## Computed density and volume per atom of crystals that contain antimony

The density and volume per atom shown here for 7 crystals that contain antimony were obtained by calculation, with LDA as the method and VASP as the program. The column for mean atomic mass is determined by the formula alone, not by the calculations.

| crystal | structure | density (g/cm³) | volume per atom (Å³) | mean atomic mass (u) |
|---|---|---|---|---|
| PtSb2 | Pa-3 | 11.0 | 22.14 | 146 |
| PdSb2 | Pa-3 | 8.8 | 22.03 | 117 |
| GeSb2Te4 | I-4m2 | 6.5 | 30.05 | 118 |
| In2SbAs | R3m | 5.8 | 30.37 | 107 |
| GaSb | Imm2 | 5.7 | 27.81 | 96 |
| Cu3SbS4 | I-42m | 5.0 | 18.43 | 55 |
| Cs2AgSbCl6 | Fm-3m | 4.2 | 28.03 | 71 |

As a rule, though not a strict one, the crystals with a higher density are also those with a higher mean atomic mass. The tendency does not always hold. For PdSb2 the density is 8.8 g/cm³, for GeSb2Te4 it is 6.5 g/cm³. The mean atomic mass of PdSb2 is 117 u, which is lower than the 118 u of GeSb2Te4. The density of GeSb2Te4 is below that of PdSb2 even though its atoms are heavier on average. This is explained entirely by the volume per atom, which is 30.05 Å³ for GeSb2Te4 and 22.03 Å³ for PdSb2, since density is mean atomic mass over that volume. Of all the crystals listed, PtSb2 has the highest density (11.0 g/cm³) and Cs2AgSbCl6 the lowest (4.2 g/cm³).

As a rule, LDA gives volumes a little smaller than measurement, so the densities it gives are a little too high.